Listed here are 9 films with (100) faces with their density of states near the Fermi level, work function, net spin moment per atom and surface energy. I obtained every value from PBEsol calculations run in the unnamed code.

<table>
<tr><th>crystal</th><th>crystal structure</th><th>film</th><th>DOS within 0.2 eV of the Fermi level (states/eV per atom)</th><th>work function (eV)</th><th>net moment per atom (μB)</th><th>surface energy (J/m²)</th></tr>
<tr><td>FeCoB2(100)</td><td>I-4m2</td><td>4.4 Å</td><td>0.7</td><td>5.040</td><td>0.4</td><td>3.59</td></tr>
<tr><td>Mn2Fe2Co(100)</td><td>C2/m</td><td>11.5 Å</td><td>1.2</td><td>4.157</td><td>2.0</td><td>3.26</td></tr>
<tr><td>Ni5Pd(100)</td><td>C2/m</td><td>15.1 Å</td><td>1.7</td><td>4.733</td><td>0.6</td><td>2.46</td></tr>
<tr><td>VO2(100)</td><td>rutile</td><td>11.3 Å</td><td>0.5</td><td>5.722</td><td>0.3</td><td>0.69</td></tr>
<tr><td>SmClO(100)</td><td>P4/nmm</td><td>3.9 Å</td><td>2.0</td><td>5.611</td><td>1.7</td><td>0.42</td></tr>
<tr><td>ThFe2SiC(100)</td><td>Cmcm</td><td>7.7 Å</td><td>0.8</td><td>4.119</td><td>0.3</td><td>2.53</td></tr>
<tr><td>Fe2B(100)</td><td>I4/mcm</td><td>5.0 Å</td><td>1.0</td><td>3.685</td><td>1.3</td><td>3.73</td></tr>
<tr><td>ZrCoH3(100)</td><td>Cmcm</td><td>5.3 Å</td><td>0.4</td><td>3.749</td><td>0.1</td><td>2.12</td></tr>
<tr><td>FeCoNi(100)</td><td>I4mm</td><td>3.7 Å</td><td>1.2</td><td>4.436</td><td>1.8</td><td>2.78</td></tr>
</table>

Mn2Fe2Co(100) has the largest net spin moment per atom in the table, at 2.0 μB, and ZrCoH3(100) the smallest, at 0.1 μB. Where the net spin moment per atom is larger, the density of states near the Fermi level tends to be higher too. Mn2Fe2Co(100) and SmClO(100) go against this: Mn2Fe2Co(100) has the larger net spin moment per atom of the two (2.0 μB against 1.7 μB), yet its density of states near the Fermi level is lower (1.2 states/eV per atom against 2.0 states/eV per atom).